### Table of transverse speed of sound, elastic constant C12, density and Poisson's ratio for crystals of space group P-43m

The table below gives the transverse speed of sound, elastic constant C12, density and Poisson's ratio of 12 crystals of space group P-43m, calculated with SevenNet-l3i5 in SevenNet.

| crystal | transverse speed of sound (km/s) | C12 (GPa) | density (g/cm³) | Poisson's ratio |
|---|---|---|---|---|
| AlIn3Bi4 | 1.2 | 28.7 | 6.4 | 0.3773 |
| Ti3SiC4 | 3.0 | 148.1 | 3.6 | 0.4064 |
| Ga4P3N | 2.7 | 72.2 | 4.4 | 0.3356 |
| GaAl3N4 | 5.2 | 150.4 | 3.9 | 0.2627 |
| Y3GaN4 | 2.7 | 105.2 | 4.9 | 0.3679 |
| GaIn3N4 | 2.9 | 116.9 | 6.5 | 0.3199 |
| B4P3N | 6.4 | 101.3 | 3.1 | 0.1869 |
| Zn3CdO4 | 2.3 | 111.7 | 5.7 | 0.3843 |
| Al4P3N | 3.8 | 89.3 | 2.5 | 0.3462 |
| Na3CaLuSe4 | 1.8 | 23.5 | 3.6 | 0.3384 |
| In4P3N | 2.3 | 47.4 | 5.1 | 0.3036 |
| Na3CaYSe4 | 1.9 | 24.3 | 3.0 | 0.3399 |

Of the crystals in the table, GaAl3N4 has the highest elastic constant C12, at 150.4 GPa, and Na3CaLuSe4 has the lowest elastic constant C12, at 23.5 GPa. Crystals with a higher transverse speed of sound tend, on the whole, to have a higher elastic constant C12 as well. An exception can be seen in B4P3N, whose transverse speed of sound (6.4 km/s) is higher than that of Ti3SiC4 (3.0 km/s), while its elastic constant C12 (101.3 GPa) is lower than that of Ti3SiC4 (148.1 GPa). Likewise, Al4P3N has a higher transverse speed of sound than Zn3CdO4, at 3.8 km/s against 2.3 km/s, but a lower elastic constant C12, at 89.3 GPa against 111.7 GPa.